Values of change in volume per atom and distance to the site's neighbours were calculated for 19 point defects in crystals that contain gallium using PET-MAD-S 1.6 in UPET and are tabulated here.

| crystal | crystal structure | defect | change in volume (%) | mean distance to neighbours (Å) |
|---|---|---|---|---|
| GaN | zinc blende | Si-doped, cell of 32 atoms | -1.4 | 1.784 |
| AlGa5N6 | P3m1 | 5.56% O | 0.3 | 2.028 |
| GaInN2 | R3m | Cd-doped, cell of 28 atoms | 0.3 | 2.189 |
| Sc6GaN7 | Immm | 16.7% Zr | 1.6 | 2.241 |
| GaCuHg2S4 | I-4 | Al-doped, cell of 32 atoms | -1.6 | 2.318 |
| Sc3GaIn2N6 | P3m1 | Pb-doped, cell of 36 atoms | 1.2 | 2.345 |
| Al5GaAsP5 | Cm | 10% S | -0.2 | 2.430 |
| AlGa2InAs4 | Pm | Ge-doped, cell of 32 atoms | 0.4 | 2.482 |
| Ga2SbP | P3m1 | S-doped, cell of 36 atoms | -1.4 | 2.502 |
| Ga4In2As3N3 | Cm | 11.1% S | -0.6 | 2.522 |
| Ga2AsP | P-4m2 | Sb-doped, cell of 32 atoms | 1.6 | 2.573 |
| Ga5SbAs4 | R3m | Se-doped, cell of 30 atoms | 1.0 | 2.604 |
| Ga2InAs3 | Cm | Se-doped, +0.8% biaxial strain in the (10-10) plane, cell of 24 atoms | 0.8 | 2.621 |
| Be4GaRe | F-43m | Cd-doped, cell of 24 atoms | 2.3 | 2.655 |
| Ga3Te4 | Fd-3m | 8.33% Zn | -1.0 | 2.657 |
| Sr2Al2GaGe | Pmm2 | Pb-doped, cell of 24 atoms | 2.0 | 2.665 |
| Ga3SbP2 | P3m1 | 16.7% Te | 0.6 | 2.670 |
| Ga4In2Sb5As | Pm | 10% Sn | -0.1 | 2.698 |
| ZrGa3 | I4/mmm | 16.7% Al | -0.3 | 2.899 |

In this set, the change in volume per atom does not follow the distance to the site's neighbours in any clear way. A close match in distance to the site's neighbours (2.657 Å for Ga3Te4 with 8.33% Zn, 2.665 Å for Pb-doped Sr2Al2GaGe) does not carry over to change in volume per atom, which is -1.0 % for Ga3Te4 with 8.33% Zn and 2.0 % for Pb-doped Sr2Al2GaGe.